Ionisation energy and band gap of films that contain cadmium

This report covers 17 films that contain cadmium. Their ionisation energy and band gap were obtained from PBEsol calculations carried out with VASP. Before these calculations, the structures had already been relaxed with PBE.

| crystal | crystal structure | film | ionisation energy (eV) | band gap (eV) |
|---|---|---|---|---|
| CdF2(110) | fluorite | 5.8 Å | 7.2 | 2.6 |
| CdZnS2(11-20) | R3m | 8.0 Å | 6.1 | 1.9 |
| CdS(10-10) | wurtzite | 14.6 Å | 6.0 | 1.3 |
| CdHgSeS(11-20) | P3m1 | 4.3 Å | 5.8 | 1.8 |
| Zn2CdSe2S(010) | Cm | 8.1 Å | 5.8 | 1.7 |
| Cd5Te2Se2S(11-20) | R3m | 4.5 Å | 5.7 | 1.9 |
| CdSe(10-10) | wurtzite | 3.8 Å | 5.7 | 1.7 |
| HgCdSe2(11-20) | – | 9 Å, Se at the surface | 5.7 | 1.0 |
| MgCdTe2(11-20) | P3m1 | 7.0 Å | 5.7 | 2.1 |
| ZnCd2Se3(100) | I-4m2 | 6.4 Å | 5.6 | 1.4 |
| Cd2TeSe(11-20) | P3m1 | 9.1 Å | 5.6 | 1.4 |
| Cd3Te2S(100) | I-4m2 | 6.8 Å | 5.3 | 1.2 |
| CdPbTeS(11-20) | R3m | 8.5 Å | 5.3 | 1.7 |
| Zn4CdTe5(100) | I-4m2 | 6.6 Å | 5.2 | 1.5 |
| Zn3CdO4(10-10) | – | 11 Å, Cd at the surface | 5.1 | 0.4 |
| CdSnTeSe(11-20) | R3m | 8.7 Å | 4.8 | 0.7 |
| BaCd2TeC(11-20) | P3m1 | 6.6 Å | 4.2 | 0.7 |

There is a tendency in the table: a higher ionisation energy mostly comes with a larger band gap. Compare CdS(10-10) with CdPbTeS(11-20). Although CdS(10-10) has a higher ionisation energy (6.0 eV versus 5.3 eV), its band gap is smaller (1.3 eV versus 1.7 eV). The mean ionisation energy is 5.2 eV among the 8 crystals that contain tellurium and 5.9 eV among the rest. Sorted from the highest ionisation energy to the lowest ionisation energy, the list starts with CdF2(110) at 7.2 eV and ends with BaCd2TeC(11-20) at 4.2 eV.